For 17 crystals that contain oxygen, I calculated the density and mean nearest-neighbour distance with PET-MAD-S 1.6+D3(BJ) in UPET. The results are in the table below. I should add that the mean atomic mass comes from the formula, not from the calculations.

```
crystal	mean atomic mass (u)	density (g/cm³)	mean nearest-neighbour distance (Å)
TiO2 (P4_2/mnm)	26.6	4.3	1.94
TiO2 (P3_121)	26.6	2.3	1.81
Ge2H2O3 (R-3)	27.9	3.5	1.61
TiGeO4 (P2_1/c)	30.7	5.2	1.89
In2Ge2O7 (C2/m)	44.3	5.7	1.81
Sr2ZnTeO6 (C2/m)	46.4	6.2	2.06
SrTi2PbO6 (Fm-3m)	48.7	6.8	2.11
Sr2AlBiO6 (Fm-3m)	50.7	6.8	2.10
GaInO2 (R3m)	54.1	6.1	2.02
BaZrO3 (I4/mcm)	55.3	6.2	2.26
YTaO4 (P-4m2)	55.6	8.2	2.10
SrHfO3 (Pnma)	62.8	7.7	2.16
Ta2O5 (Cmmm)	63.1	7.6	1.93
CdSnO2 (P2_1/m)	65.8	6.5	2.11
Cs2HgO2 (I4/mmm)	99.7	5.9	2.34
CdPb3O4 (P4mm)	99.8	8.8	2.28
Tl2O (R-3m)	141.6	10.2	2.53
```

- The mean atomic mass and the density tend to rise together: crystals with a higher mean atomic mass mostly show a higher density.
- For Cs2HgO2 and SrTi2PbO6 the tendency is reversed. The mean atomic mass is 99.7 u for Cs2HgO2 and 48.7 u for SrTi2PbO6, while the density is 5.9 g/cm³ and 6.8 g/cm³, so that the density of Cs2HgO2 is lower despite its higher mean atomic mass.
- The explanation for Cs2HgO2 being less dense than SrTi2PbO6, despite its heavier atoms, is the volume per atom: 27.9 Å³ for Cs2HgO2 and 11.9 Å³ for SrTi2PbO6.
- Of the crystals in the table, Tl2O has the highest density, at 10.2 g/cm³, and TiO2 (P3_121) has the lowest density, at 2.3 g/cm³.

Whether each of these crystals can be made is not something these calculations reveal, and a number of them exist only on paper.